### Crystals of two elements, density, formation energy and mean nearest-neighbour distance

The numbers in this table are calculated, not measured: density, formation energy and mean nearest-neighbour distance for 17 crystals of two elements, from PBE+D4 runs in CP2K. The mean atomic mass doesn't depend on the calculations at all. It follows from the formula.

```
crystal,structure,density (g/cm³),mean atomic mass (u),formation energy (eV/atom),mean nearest-neighbour distance (Å)
ZnHg3,Cu3Au type,12.62,167,0.1024,3.14
ZnHg3,I4/mmm,12.60,167,0.1001,3.13
CdTe5,Pmna,6.55,125,0.0848,3.02
CdSe5,Pmn2_1,4.41,85,0.0776,2.44
AgAu2,P6_3/mmc,15.94,167,0.0282,2.72
CuAu2,P6_3/mmc,16.22,152,0.0241,2.62
Al4Cu,I4/mmm,3.88,34,-0.0696,2.68
Sb2Te3,C2/m,6.54,125,-0.0771,2.90
CdTe,P6_3/mmc,5.88,120,-0.2276,2.84
AlAu2,P6_3/mmc,14.24,140,-0.2776,2.66
BP,wurtzite,3.05,21,-0.5063,1.94
GaSe,P6_3mc,5.05,74,-0.5605,2.46
AgF,rock salt,6.91,63,-0.9115,2.48
HgF2,rutile,7.62,80,-1.3802,2.16
CdF2,rutile,5.25,50,-2.1876,2.24
SrO,NiAs type,4.97,52,-2.7201,2.59
MgF2,rutile,3.00,21,-3.5167,2.01
```

The formation energy runs from −3.5167 eV/atom for MgF2 up to 0.1024 eV/atom for ZnHg3 (Cu3Au type). Roughly speaking, formation energy follows mean atomic mass: a higher mean atomic mass mostly goes with a higher formation energy. HgF2 and Al4Cu don't fit this. The mean atomic mass of HgF2 is higher (80 u vs. 34 u), but its formation energy of −1.3802 eV/atom is lower than the −0.0696 eV/atom of Al4Cu. On average, the formation energy is −1.9990 eV/atom for the 4 crystals that contain fluorine and −0.3094 eV/atom for the others.